The table lists outward shift of the neighbours and maximum shift of a host atom for 10 indium vacancies in crystals that contain antimony, calculated with PBE in the unnamed code.

```
crystal       crystal structure                                               defect  mean outward shift of neighbours (Å)  max. shift of a host atom (Å)
In4SbP3                    P3m1           In vacancy (site 3 of 4), cell of 31 atoms                                 −0.13                          0.175
In4SbAs2P                  Amm2  In vacancy (next to 2 As and 2 P), cell of 31 atoms                                 −0.17                          0.265
In4SbAsP2                  Amm2  In vacancy (next to 2 As and 2 P), cell of 31 atoms                                 −0.23                          0.320
In6SbAs5                     Pm           In vacancy (site 5 of 6), cell of 23 atoms                                 −0.23                          0.303
Al2InSb3                     Cm           In vacancy (site 2 of 2), cell of 23 atoms                                 −0.28                          0.357
Ga4In3Sb4As3                R3m          In vacancy (next to 4 As), cell of 41 atoms                                 −0.30                          0.414
InSb                   wurtzite                         In vacancy, cell of 35 atoms                                 −0.35                          0.456
Al3In2Sb5                   R3m           In vacancy (site 1 of 2), cell of 29 atoms                                 −0.44                          0.531
Ga3In2Sb5                   R3m           In vacancy (site 1 of 2), cell of 29 atoms                                 −0.47                          0.542
GaInSbP                     R3m                         In vacancy, cell of 27 atoms                                 −0.48                          0.608
```

Crystals with a larger outward shift of the neighbours mostly have a smaller maximum shift of a host atom.